Calculated density of states near the Fermi level, maximum shift of a host atom and outward shift of the neighbours for point defects in crystals that contain silicon

We calculate the density of states near the Fermi level, maximum shift of a host atom and outward shift of the neighbours of 8 point defects in crystals that contain silicon with r2SCAN, using the unnamed plane-wave code, and collect the results below.

\begin{tabular}{lrrrrr}
\hline
crystal & crystal structure & defect & DOS within 0.4 eV of the Fermi level (states/eV per atom) & max. shift of a host atom (Å) & mean outward shift of neighbours (Å) \\
\hline
Sc2AlSi2 & P4/mbm & Si vacancy, cell of 29 atoms & 0.4 & 0.096 & -0.023 \\
W2MoSi5Ge & Cm & Si vacancy (next to 1 Mo, 5 Si and 4 W), cell of 26 atoms & 0.4 & 0.125 & 0.000 \\
TiNbSiGe & Cm & Ge vacancy, cell of 31 atoms & 0.5 & 0.261 & -0.086 \\
Ti3MoSi4 & Pmmm & Ti vacancy (site 1 of 3), −1.5\% biaxial strain in the (010) plane, cell of 31 atoms & 0.5 & 0.157 & -0.041 \\
Si5Sn2 & R3m & Si-on-Sn antisite (site 2 of 4), cell of 42 atoms & 0.0 & 0.217 & -0.179 \\
ThCu2Si2 & I4/mmm & Cu-on-Si antisite, cell of 25 atoms & 0.3 & 0.068 & 0.033 \\
Si5Ge5Pb2 & P3m1 & Ge vacancy (site 5 of 5), cell of 35 atoms & 0.2 & 0.285 & -0.255 \\
Ti2CoNiSi8 & Cmmm & Si-on-Ti antisite, cell of 24 atoms & 0.4 & 0.028 & 0.001 \\
\hline
\end{tabular}

Crystals with a larger maximum shift of a host atom mostly have a smaller outward shift of the neighbours. One exception is the Si vacancy in W2MoSi5Ge compared with the Si vacancy in Sc2AlSi2. Its maximum shift of a host atom is larger (0.125 Å against 0.096 Å), while its outward shift of the neighbours is larger (0.000 Å against -0.023 Å). At 0.033 Å, the outward shift of the neighbours of the Cu-on-Si antisite in ThCu2Si2 is the largest in the set. The Ge vacancy in Si5Ge5Pb2 has the smallest, -0.255 Å.